Below are 6 crystals of space group Cc with their band gaps. The values come from calculations with PBE, run in PySCF. All structures had been relaxed with PBEsol first. That is a different method from the one used here. The column for mean atomic mass follows directly from each formula.

| crystal | mean atomic mass (u) | band gap (eV) |
|---|---|---|
| Al3AsP2 | 36 | 1.6 |
| AlIn2As3 | 80 | 0.4 |
| Ag2PbTe3 | 134 | 0.0 |
| Ag2SiTe3 | 104 | 0.3 |
| Al3As2P | 44 | 1.6 |
| SiGe | 50 | 0.5 |

The mean band gap is 1.2 eV for the crystals that contain arsenic. There are 3 of them. The mean for all other crystals is 0.3 eV. The band gap and the mean atomic mass tend to move in opposite directions. A larger band gap mostly goes with a lower mean atomic mass.